## Computed minimum optical phonon frequency and mean nearest-neighbour distance across crystals that contain hafnium

For 10 crystals that contain hafnium, I calculated minimum optical phonon frequency and mean nearest-neighbour distance with PET-MAD-S 1.6+D3(BJ) in UPET 0.3.1, and the table collects them.

```
crystal          min. optical phonon at Γ (cm⁻¹)  mean nearest-neighbour distance (Å)
HfSi2O6 (C222)                               −96                               1.6472
HfSiC2 (P3m1)                                 46                               1.9717
HfSeS (P-3m1)                                 16                               2.5818
ZrHfF8 (P2)                                  105                               2.1042
Hf2SnO6 (P-3m1)                               85                               2.1775
HfGeSeS3 (P3m1)                               23                               2.5006
Hf3TiS8 (P2/m)                                61                               2.4810
Zr3HfO8 (Pmm2)                                78                               2.0656
ZrHf3Se3S5 (Pm)                               50                               2.5736
HfTiS4 (P-3m1)                                32                               2.4838
```

Minimum optical phonon frequency and mean nearest-neighbour distance show no clear relation here. Imaginary phonon frequencies show up as negative values in the table. Whenever one appears, the structure is not stable in the form that was calculated.